Table of density and volume per atom: crystals of three elements

For 10 crystals of three elements, the density and volume per atom below were computed with PBE using VASP. The mean atomic mass is not a calculated result but follows from the formula.

| crystal | structure | density (g/cm³) | volume per atom (Å³) | mean atomic mass (u) |
|---|---|---|---|---|
| Mg3Cd2Te3 | R-3m | 4.3 | 32.87 | 85 |
| Ge3Te2O | P4/nmm | 5.2 | 26.18 | 82 |
| PrBi3H | Pm-3m | 10.0 | 25.64 | 154 |
| Ca2Sn2N | P4/mmm | 4.9 | 22.58 | 66 |
| RuBrF2 | P4mm | 5.2 | 17.53 | 55 |
| MgZrF6 | Fm-3m | 2.9 | 16.31 | 29 |
| MgSi6C6 | P1 | 2.1 | 15.78 | 20 |
| CaZr2N3 | P6/mmm | 5.1 | 14.35 | 44 |
| ZnSn2N3 | R-3m | 6.8 | 14.01 | 57 |
| Mg2TiN2 | P6_3/mmc | 3.0 | 13.85 | 25 |

The volume per atom is largest for Mg3Cd2Te3, at 32.87 Å³, and smallest for Mg2TiN2, at 13.85 Å³. Broadly, mean atomic mass and volume per atom rise together, so a higher mean atomic mass usually means a larger volume per atom. ZnSn2N3 goes against this: its mean atomic mass is higher than that of MgZrF6 (57 u against 29 u), yet its volume per atom is smaller (14.01 Å³ against 16.31 Å³). Averaged over the 4 crystals that contain nitrogen, the volume per atom is 16.20 Å³, against 22.38 Å³ for the remainder.